**The band gaps of crystals of space group Cm**

The table below lists the band gaps of 14 crystals of space group Cm, as calculated with PBE in CP2K. All structures had first been relaxed with r2SCAN, and the calculations were then done on them. The column for mean atomic mass is included for comparison. It is fixed by the formula rather than obtained from the calculations.

| crystal | mean atomic mass (u) | band gap (eV) |
|---|---|---|
| TaAgW3 | 168.07 | 0.0 |
| GaB5As6 | 47.78 | 0.5 |
| ZnSiO3 | 28.29 | 0.9 |
| Hf2Sn2S5O3 | 66.89 | 0.4 |
| ScAlO3 | 23.99 | 3.0 |
| TaNb3VN5 | 58.06 | 0.0 |
| Sc3Al2InN6 | 32.31 | 2.2 |
| Al3Ga3Sb2As4 | 69.44 | 0.6 |
| Cu2AuSn3 | 113.37 | 0.0 |
| MgZnGe2O6 | 33.09 | 0.6 |
| LuAlO3 | 49.99 | 2.3 |
| Al4GaSb3As2 | 69.28 | 0.4 |
| ScAlGa2O6 | 30.74 | 3.1 |
| Ti4Al3Mo | 46.05 | 0.0 |

If we separate the 3 crystals that contain scandium from the rest, we find a mean band gap of 2.8 eV for them and of 0.5 eV for the others. Crystals with a higher mean atomic mass mostly have a smaller band gap. Not every pair fits, however. For Al3Ga3Sb2As4 and Ti4Al3Mo the mean atomic mass is 69.44 u and 46.05 u, and the band gap is 0.6 eV and 0.0 eV, so the higher mean atomic mass here goes with the larger band gap.